This table holds calculated values of formation energy and density for 10 crystals of three elements. The calculations used r2SCAN and were run in VASP 6.6.1.

```
crystal,formation energy (eV/atom),density (g/cm³)
Ag2PdH4 (I4/mmm),0.16,7.25
Cu3AgSe2 (R-3m),-0.05,7.48
Al3Cu12Sn (P-6m2),-0.12,7.93
GaIn2Sb3 (Cc),-0.22,5.58
Sc3GaSi (Pm-3m),-0.22,3.17
Pd4SiGe (P-6m2),-0.42,10.00
Li2AuGe (F-43m),-0.50,8.01
Co3IrSi4 (R3),-0.51,8.82
HfTaN (P4/nmm),-0.83,14.32
Hf2Nb3C5 (R-3m),-0.92,9.89
```

The table shows a tendency for the formation energy to drop as the density rises. Compare Cu3AgSe2 and Sc3GaSi: the density is 7.48 g/cm³ for Cu3AgSe2 and 3.17 g/cm³ for Sc3GaSi, while the formation energy is -0.05 eV/atom and -0.22 eV/atom. Against the tendency, the formation energy of Cu3AgSe2 is higher. Another exception appears for Pd4SiGe and Co3IrSi4. The density of Pd4SiGe is higher (10.00 g/cm³ against 8.82 g/cm³), while its formation energy of -0.42 eV/atom is higher than the -0.51 eV/atom of Co3IrSi4. A similar density does not guarantee a similar formation energy. Pd4SiGe and Hf2Nb3C5 have densities of 10.00 g/cm³ and 9.89 g/cm³ but formation energies of -0.42 eV/atom and -0.92 eV/atom. The density spans from 3.17 g/cm³ for Sc3GaSi to 14.32 g/cm³ for HfTaN.